Maximum shift of a host atom, defect formation energy and outward shift of the neighbours of phosphorus vacancies

The table lists maximum shift of a host atom, defect formation energy and outward shift of the neighbours for 8 phosphorus vacancies, calculated with MACE-MPA-0 in MACE.

| crystal | crystal structure | defect | max. shift of a host atom (Å) | defect formation energy (eV) | mean outward shift of neighbours (Å) |
|---|---|---|---|---|---|
| In3AsP2 | C222 | P vacancy (site 1 of 3), cell of 23 atoms | 0.40 | 1.89 | −0.348 |
| Al4AsP3 | Amm2 | P vacancy (site 1 of 2), cell of 31 atoms | 0.44 | 3.54 | −0.295 |
| Al4InAs2P3 | R3m | P vacancy (next to 3 Al and 1 In), cell of 29 atoms | 0.81 | 2.97 | −0.252 |
| AlGaPN | R3m | P vacancy, cell of 27 atoms | 0.34 | 1.89 | −0.286 |
| AlGa5As3P3 | Pm | P vacancy (site 1 of 3), cell of 23 atoms | 0.50 | 2.98 | −0.302 |
| AsP | – | P vacancy (site 2 of 3), sheet, cell of 35 atoms | 1.71 | 1.00 | −0.434 |
| GaIn2P3 | P3m1 | P vacancy (next to 1 Ga and 3 In), +0.5% biaxial strain in the (0001) plane, cell of 23 atoms | 0.39 | 1.66 | −0.350 |
| Al4Ga4AsP7 | P3m1 | P vacancy (site 3 of 7), cell of 47 atoms | 0.35 | 2.88 | −0.310 |

The defect formation energy is highest for the P vacancy in Al4AsP3 at 3.54 eV and lowest for the P vacancy in AsP at 1.00 eV. Where the defect formation energy is higher, the outward shift of the neighbours is usually larger too.

The P vacancy in Al4AsP3 and the P vacancy in Al4InAs2P3 go against this: the P vacancy in Al4AsP3 has the higher defect formation energy (3.54 eV against 2.97 eV), yet its outward shift of the neighbours is smaller, −0.295 Å against −0.252 Å. 5 entries contain aluminium. Their defect formation energy averages 2.85 eV, compared with 1.52 eV for the others. Defect energies are for neutral defects, with atoms exchanged with the pure elements.